Using UPET 0.3.1 at the PET-MAD-S 1.6 level, we calculated the mean nearest-neighbour distance and Poisson's ratio of 9 crystals of space group P2/m. The table summarizes the results. The column of mean atomic mass is derived from the formula alone.

```
crystal,mean atomic mass (u),mean nearest-neighbour distance (Å),Poisson's ratio
Ti2NbMoC4,41.6,2.1749,0.2440
LuYF6,47.2,2.2173,0.2968
VMo3N4,49.4,2.1266,0.2462
NbMo3N4,54.6,2.1823,0.2489
Ta2NbWO8,63.9,1.9960,0.3235
TaMo3N4,65.6,2.1881,0.2567
TaNbMo2,116.4,2.7786,0.3163
TaRe2Mo,162.3,2.7131,0.3321
Au2PdPt,173.9,2.8276,0.3984
```

In most cases, the mean atomic mass is higher where the Poisson's ratio is higher. The trend does not hold for LuYF6 and NbMo3N4. Although the Poisson's ratio of LuYF6 is higher (0.2968 versus 0.2489), its mean atomic mass, 47.2 u, is lower than that of NbMo3N4, 54.6 u.

At the extremes of Poisson's ratio lie Au2PdPt, with 0.3984, and Ti2NbMoC4, with 0.2440. The Poisson's ratio grows steadily as one element descends its group: VMo3N4 0.2462, NbMo3N4 0.2489, TaMo3N4 0.2567. Crystals that contain nitrogen, 3 in number, average 0.2506 in Poisson's ratio, while the rest average 0.3185.